## Table of electron affinity and band gap for films with (110) faces that contain oxygen

r2SCAN calculations in the unnamed code supplied the electron affinity and band gap of the 11 films with (110) faces that contain oxygen in the following table.

```
crystal       crystal structure                    film  electron affinity (eV)  band gap (eV)
AlWO4(110)                 C2/m                  14.5 Å                     4.5          1.083
Ba4P2O(110)                Cmce                  13.0 Å                     1.2          1.194
K2O(110)           antifluorite                   6.7 Å                     1.3          1.309
MgZn4O5(110)             I4/mmm                   8.5 Å                     3.4          1.700
Mg2V2O7(110)               C2/m                  10.1 Å                     4.6          3.231
SnSiO4(110)              C222_1                  15.3 Å                     5.4          3.268
ScTaO4(110)                P2/c                  11.0 Å                     2.9          3.806
HfO2(110)                     –  11 Å, O at the surface                     1.5          4.361
SiGeO4(110)              C222_1                  10.0 Å                     3.9          4.550
HfSiO4(110)            I4_1/amd                   9.4 Å                     3.1          5.072
SiO2(110)                C222_1                   4.3 Å                     2.3          6.441
```

No clear relation between the electron affinity and the band gap appears in this table.